**Results for crystals of space group C2/m that contain chlorine: lattice parameter c and minimum direct gap**

Calculations with PBEsol in Quantum ESPRESSO have given us the lattice parameter c and minimum direct gap of 6 crystals of space group C2/m that contain chlorine, which are set out in the table below. The column for mean atomic mass is derived from the formulas alone and required no calculation.

```
crystal    c (Å)  minimum direct gap (eV)  mean atomic mass (u)
Li4BrCl3    6.32                      5.5                  26.8
RbK5Cl6     7.69                      5.1                  41.1
Sr2CN2Cl2   7.18                      4.7                  40.9
K2BrCl      7.82                      4.6                  48.4
Na5Br2Cl3   9.08                      4.5                  38.1
Cu2Ag3Cl5   8.87                      0.7                  62.8
```

Of all the entries, Na5Br2Cl3 shows the largest lattice parameter c, namely 9.08 Å, and Li4BrCl3 the smallest, namely 6.32 Å. In most cases, the crystals whose lattice parameter c is larger are those whose minimum direct gap is smaller. Against this trend, RbK5Cl6 combines a larger lattice parameter c than Sr2CN2Cl2 (7.69 Å versus 7.18 Å) with a minimum direct gap that is larger (5.1 eV versus 4.7 eV).